# Volume per atom and density of crystals that contain magnesium

PET-OMat-S calculations in UPET give the volume per atom and density of the 15 crystals that contain magnesium listed here. Unlike the other columns, the mean atomic mass comes from the formula alone.

```
crystal       structure  volume per atom (Å³)  density (g/cm³)  mean atomic mass (u)
Mg3ZnO4            Cmmm                 9.782            4.293                  25.3
Mg2MnNi4RhC2     I4/mmm                11.502            6.717                  46.5
SrMgH4           P4/mmm                12.551            2.557                  19.3
Mg2Zn3CdO6         P31m                13.008            4.821                  37.8
Mg3MnZnCdO6          Cm                13.290            4.182                  33.5
SrMgO2             Pnma                13.643            4.380                  36.0
MgZnCd2F8          Immm                13.909            4.641                  38.9
Mg5ZnCdSe7         Imm2                21.152            4.778                  60.9
MgZn7Se2S6         P3m1                21.390            4.038                  52.0
Y2MgSnS6          P-6m2                24.666            3.455                  51.3
Mg6SbAs2P          Fmm2                24.938            2.986                  44.8
MgCd2S3          Cmc2_1                25.097            3.808                  57.6
MgCd3S4              Pm                25.372            4.007                  61.2
La2Mg3Cd5          Amm2                26.450            5.731                  91.3
Mg2TeSe             R3m                30.603            3.462                  63.8
```

Of all entries, Mg2TeSe has the largest volume per atom (30.603 Å³) and Mg3ZnO4 the smallest (9.782 Å³). As a rule, where the mean atomic mass is higher, the volume per atom is larger too. Compare Mg2MnNi4RhC2 with SrMgO2: mean atomic mass 46.5 u against 36.0 u, volume per atom 11.502 Å³ against 13.643 Å³. The mean atomic mass of Mg2MnNi4RhC2 is higher, and still its volume per atom is smaller. The 4 crystals that contain oxygen have a mean volume per atom of 12.431 Å³, the others one of 21.603 Å³.